In this section we look at 8 crystals of space group Cmcm, whose maximum atomic spin moment, formation energy and band gap on the k-point mesh were calculated with PBE+U in VASP and are given in the table below. A gap below 0.1 eV counts as zero.

```
crystal     max. spin moment of an atom (μB)  formation energy (eV/atom)  gap on the k-point mesh (eV)
GdMn5P3                                  6.9                       -0.66                          0.00
Gd3Os2Ge3                                6.9                       -0.58                          0.00
Gd2CO5                                   6.8                       -3.20                          4.27
EuZn2In2Pd                               6.7                       -0.39                          0.00
Mg2CrAsO6                                2.9                       -2.28                          1.03
CoAuSnF7                                 2.8                       -2.12                          0.88
VAg3F8                                   1.0                       -2.08                          0.17
V2CuAgO6                                 0.7                       -1.59                          0.00
```

We can see a general tendency here: where the band gap on the k-point mesh is larger, the formation energy is mostly lower. The 3 crystals that contain oxygen have a mean band gap on the k-point mesh of 1.77 eV, while the remaining ones average 0.21 eV.

Calculations of this kind do not tell us whether all of these crystals can actually be made, and some of them exist only on paper.